## Ionisation energy and band gap for a set of films with (100) faces that contain phosphorus

This table covers 7 films with (100) faces that contain phosphorus. The ionisation energy and band gap shown for each were calculated with PBE+D3(BJ), with VASP as the code. Before these calculations, all structures were relaxed with PBE.

```json
[
  {"crystal": "AlPO4(100)", "crystal structure": "I-4", "film": "10.2 Å", "ionisation energy (eV)": 8.382, "band gap (eV)": 3.8},
  {"crystal": "Al2InP3(100)", "crystal structure": "Cmc2_1", "film": "12.0 Å", "ionisation energy (eV)": 5.723, "band gap (eV)": 1.8},
  {"crystal": "Al3Ga2As3P2(100)", "crystal structure": "Imm2", "film": "4.0 Å", "ionisation energy (eV)": 5.607, "band gap (eV)": 1.9},
  {"crystal": "In5AsP4(100)", "crystal structure": "Imm2", "film": "8.5 Å", "ionisation energy (eV)": 5.158, "band gap (eV)": 1.1},
  {"crystal": "In3AsP2(100)", "crystal structure": "I-4m2", "film": "8.5 Å", "ionisation energy (eV)": 5.073, "band gap (eV)": 1.0},
  {"crystal": "SrZnPF(100)", "crystal structure": "–", "film": "8 Å, Zn at the surface", "ionisation energy (eV)": 3.868, "band gap (eV)": 1.3},
  {"crystal": "Sr2ZnCdP2F2(100)", "crystal structure": "–", "film": "8 Å, Cd at the surface", "ionisation energy (eV)": 3.514, "band gap (eV)": 0.5}
]
```

On the whole, the band gap goes up with the ionisation energy: where the ionisation energy is higher, the band gap is mostly larger too. The trend does not hold for Al2InP3(100) and Al3Ga2As3P2(100). The ionisation energy is 5.723 eV for Al2InP3(100) and 5.607 eV for Al3Ga2As3P2(100), while the band gap is 1.8 eV for Al2InP3(100), which is smaller than the 1.9 eV of Al3Ga2As3P2(100). On average, the band gap is 2.5 eV for the 3 crystals that contain aluminium and 1.0 eV for all others.